# Distance to the site's neighbours and substitution energy computed for silicon-doped crystals

What follows is a table of distance to the site's neighbours and substitution energy for 15 silicon-doped crystals, computed with PET-OMat-S in UPET 0.3.1.

| crystal | crystal structure | defect | mean distance to neighbours (Å) | substitution energy (eV) |
|---|---|---|---|---|
| MgSnO3 | R-3 | Si-doped, cell of 40 atoms | 1.8603 | −2.4 |
| ScAlGa2O6 | R3 | Si-doped, cell of 40 atoms | 1.8501 | −0.9 |
| Al3Ga2In3N8 | P3m1 | Si-doped, cell of 48 atoms | 1.8113 | −0.8 |
| GaAl3N4 | P3m1 | Si-doped, cell of 32 atoms | 1.7942 | −0.8 |
| Ga4AsN3 | P-43m | Si-doped, cell of 32 atoms | 1.9333 | −0.6 |
| MnGaGe | P4/nmm | Si-doped, cell of 24 atoms | 2.5930 | −0.2 |
| GaIn3P4 | R3m | Si-doped, cell of 32 atoms | 2.3721 | 1.0 |
| GaInSbAs | P3m1 | Si-doped, cell of 36 atoms | 2.5598 | 1.1 |
| Al2SbP | P-4m2 | Si-doped, cell of 32 atoms | 2.4724 | 1.1 |
| Al2SbAs | C222 | Si-doped, cell of 24 atoms | 2.5507 | 1.2 |
| AlAs | wurtzite | Si-doped, cell of 48 atoms | 2.4209 | 1.3 |
| Al6AsP5 | Cm | Si-doped, cell of 36 atoms | 2.4128 | 2.3 |
| Hf3Al2WC2 | P3m1 | Si-doped, cell of 32 atoms | 2.4264 | 2.5 |
| Li3BN2 | P4_2/mnm | Si-doped, cell of 24 atoms | 1.6346 | 2.8 |
| Al2O3 | R-3 | Si-doped, cell of 40 atoms | 1.8459 | 3.2 |

Of the crystals in the table, Si-doped Al2O3 has the highest substitution energy (3.2 eV) and Si-doped MgSnO3 the lowest substitution energy (−2.4 eV). In this table the distance to the site's neighbours and the substitution energy show no clear relation to each other. A similar distance to the site's neighbours does not guarantee a similar substitution energy. Si-doped MgSnO3 and Si-doped Al2O3 sit at 1.8603 Å and 1.8459 Å, yet their substitution energy values are −2.4 eV and 3.2 eV. If you separate out the 7 crystals that contain gallium, their mean substitution energy is −0.2 eV, compared with 1.5 eV for the rest.

We treat the defects as neutral, and the energies assume atoms are exchanged with the pure elements.